## Table of volume per atom, heat capacity at 300 K and static permittivity for crystals of four elements

For 6 crystals of four elements, I calculated the volume per atom, heat capacity at 300 K and static permittivity with PBEsol in VASP 6.6.1. The results are in the table below.

\begin{tabular}{lrrr}
\hline
crystal & volume per atom (Å³) & isobaric heat capacity at 300 K (J/(K·mol of atoms)) & static relative permittivity \\
\hline
K2Mg2SbP (Imma) & 28.23 & 24.09 & 13.34 \\
NaCNO (R3m) & 14.19 & 18.89 & 4.37 \\
ScAlIn2N4 (R-3m) & 11.18 & 20.21 & 38.14 \\
BaSrMo2O8 (I-4) & 15.38 & 19.61 & 10.08 \\
K4Mg4SbP3 (I4mm) & 26.35 & 23.84 & 12.29 \\
LuYP2O8 (I-4m2) & 11.65 & 16.80 & 9.03 \\
\hline
\end{tabular}

In the table, K2Mg2SbP has the highest heat capacity at 300 K and LuYP2O8 the lowest heat capacity at 300 K, with values of 24.09 J/(K·mol of atoms) and 16.80 J/(K·mol of atoms) respectively. There is a general tendency for the static permittivity to be higher where the heat capacity at 300 K is higher. An exception can be seen in K2Mg2SbP, whose heat capacity at 300 K (24.09 J/(K·mol of atoms)) is higher than that of ScAlIn2N4 (20.21 J/(K·mol of atoms)), while its static permittivity (13.34) is lower than that of ScAlIn2N4 (38.14). The 3 crystals that contain oxygen have a mean heat capacity at 300 K of 18.43 J/(K·mol of atoms), the others one of 22.71 J/(K·mol of atoms).